**Crystals of space group P2_1/c that contain oxygen: minimum direct gaps**

For 6 crystals of space group P2_1/c that contain oxygen, the table gives the minimum direct gaps. These are calculated values, obtained with r2SCAN in the unnamed plane-wave code. Before these calculations, the structures were relaxed with a different method, PBE. The mean atomic mass column is read off the formula of each crystal and was not calculated.

```
crystal  mean atomic mass (u)  minimum direct gap (eV)
TiSe2O6                    34                    2.917
GeSe2O6                    36                    3.994
ZrO2                       41                    4.179
SnSe2O6                    41                    3.869
HfSe2O6                    48                    4.691
HfO2                       70                    4.611
```

On the whole, the mean atomic mass is higher where the minimum direct gap is larger, although this is a tendency and not a strict rule. One exception: GeSe2O6 has a larger minimum direct gap than SnSe2O6 (3.994 eV against 3.869 eV), while its mean atomic mass is lower (36 u against 41 u). The minimum direct gap is largest for HfSe2O6, at 4.691 eV, and smallest for TiSe2O6, at 2.917 eV.